**Band gap and effective electron mass of crystals of space group Amm2 from calculation**

We calculate the band gap and effective electron mass of 11 crystals of space group Amm2 with PBE, using SIESTA 5.4.2, and collect the results in the table below. Before these calculations, another method, PBEsol, relaxed the structures.

| crystal | band gap (eV) | electron mass (mₑ) |
|---|---|---|
| ZrHfSi2O8 | 2.760 | 0.4 |
| BaHf2PbO6 | 3.682 | 0.9 |
| ZrSnPb2O6 | 2.311 | 0.3 |
| TaPb2BiO6 | 1.563 | 0.5 |
| ZrHf2GeO8 | 2.564 | 0.7 |
| Hf3Ge3N4O6 | 1.004 | 0.3 |
| ZrHf2SnPb4O12 | 2.283 | 0.3 |
| ZrHf3O8 | 4.367 | 0.9 |
| Ga3AlN4 | 2.391 | 0.2 |
| BaZr2PbO6 | 3.393 | 0.6 |
| ZrHfGe2O8 | 1.000 | 0.3 |

In general, a larger band gap goes with a larger effective electron mass in this table. The tendency breaks for Ga3AlN4 and TaPb2BiO6. With 2.391 eV against 1.563 eV, the band gap of Ga3AlN4 is larger, yet its effective electron mass (0.2 mₑ) is smaller than that of TaPb2BiO6 (0.5 mₑ).